## Crystals that contain bromine compared by mean nearest-neighbour distance and band gap

The following table gives calculated mean nearest-neighbour distance and band gap for 11 crystals that contain bromine. The calculations used PBE+D3(BJ) and were carried out in VASP.

```
crystal	structure	mean nearest-neighbour distance (Å)	band gap (eV)
BeBrCl	Ima2	2.0802	5.78
BeBrCl	Pban	2.0936	5.61
Zn6P3Br2Cl	P31m	2.3558	0.00
AlAuBr2Cl2	Cm	2.3568	1.33
NbAlAs2Br2	P2/m	2.6056	0.00
ZnBr2	R-3m	2.6239	3.10
InAuAsBr	P3m1	2.6441	0.00
VBiP2Br2	P-6m2	2.6670	0.00
ZrBr3	P6_3/mcm	2.6953	0.00
GaSbBr	P-3m1	2.8335	0.00
LaNdBr4	C2/m	3.1322	0.00
```

The table shows an inverse tendency between band gap and mean nearest-neighbour distance. A larger band gap mostly comes with a smaller mean nearest-neighbour distance. When ZnBr2 and Zn6P3Br2Cl are compared, the tendency is reversed: ZnBr2 has the larger band gap, 3.10 eV against 0.00 eV, yet its mean nearest-neighbour distance is larger, 2.6239 Å against 2.3558 Å.